**Films with (100) faces that contain nickel and their density of states near the Fermi level and work function**

Using SIESTA at the vdW-DF-C09 level, we obtain the density of states near the Fermi level and work function for 10 films with (100) faces that contain nickel. The table below summarizes them. A relaxation with PBEsol precedes these calculations and fixes the crystal structures.

| crystal | crystal structure | film | DOS within 0.2 eV of the Fermi level (states/eV per atom) | work function (eV) |
|---|---|---|---|---|
| SrNi2Ge2(100) | I4/mmm | 8.3 Å | 0.56 | 3.683 |
| MnGaNi2(100) | I4/mmm | 5.6 Å | 0.69 | 4.316 |
| NbNi3(100) | I4/mmm | 3.6 Å | 1.45 | 4.317 |
| NiPtGe(100) | Pmmn | 7.0 Å | 0.70 | 4.781 |
| Ni3CuPd2(100) | – | 13 Å, Cu at the surface | 1.47 | 4.791 |
| NiSi(100) | Pmmn | 5.9 Å | 0.37 | 4.792 |
| NiPd(100) | – | 13 Å, Pd at the surface | 1.62 | 5.111 |
| NiCu(100) | C2/m | 4.0 Å | 1.15 | 5.169 |
| Ni3AuPd2(100) | – | 13 Å, Au at the surface | 1.47 | 5.181 |
| Ni3Pd2Pt(100) | – | 13 Å, Pt at the surface | 1.71 | 5.368 |

On the whole, the work function grows with the density of states near the Fermi level, although the trend admits exceptions. NbNi3(100) and NiSi(100) depart from the trend. With a density of states near the Fermi level of 1.45 states/eV per atom, NbNi3(100) exceeds NiSi(100) (0.37 states/eV per atom), yet the work function of NbNi3(100), 4.317 eV, is smaller than that of NiSi(100), 4.792 eV.